### Crystals that contain rubidium, calculated volume per atom, maximum atomic spin moment and formation energy

Calculated values (PBE+U, VASP 6.6.1) of the volume per atom, maximum atomic spin moment and formation energy are listed for 7 crystals that contain rubidium. No calculation is needed for the mean atomic mass, which follows from the formula.

| crystal | structure | volume per atom (Å³) | mean atomic mass (u) | max. spin moment of an atom (μB) | formation energy (eV/atom) |
|---|---|---|---|---|---|
| RbK2VF7 | P4/mbm | 17.38 | 32 | 0.98 | -3.128 |
| RbK2CrF6 | Fm-3m | 19.05 | 33 | 2.91 | -3.059 |
| RbVMnO4 | R-3 | 17.49 | 36 | 4.57 | -2.342 |
| Rb2Mn3O7 | P-42_1m | 18.58 | 37 | 4.48 | -1.749 |
| Rb2MnCoF6 | P4/mmm | 15.34 | 40 | 4.67 | -2.839 |
| RbTaV3O9 | Pmn2_1 | 13.29 | 40 | 1.08 | -2.697 |
| RbTa2MnO7 | Pmc2_1 | 13.96 | 56 | 4.08 | -2.822 |

The volume per atom tends to be smaller where the mean atomic mass is higher. Rb2Mn3O7 and RbK2VF7 go against this. Rb2Mn3O7 has the higher mean atomic mass (37 u against 32 u), yet its volume per atom is larger: 18.58 Å³ against 17.38 Å³. RbK2CrF6 has the largest volume per atom in the table, 19.05 Å³, and RbTaV3O9 the smallest, 13.29 Å³.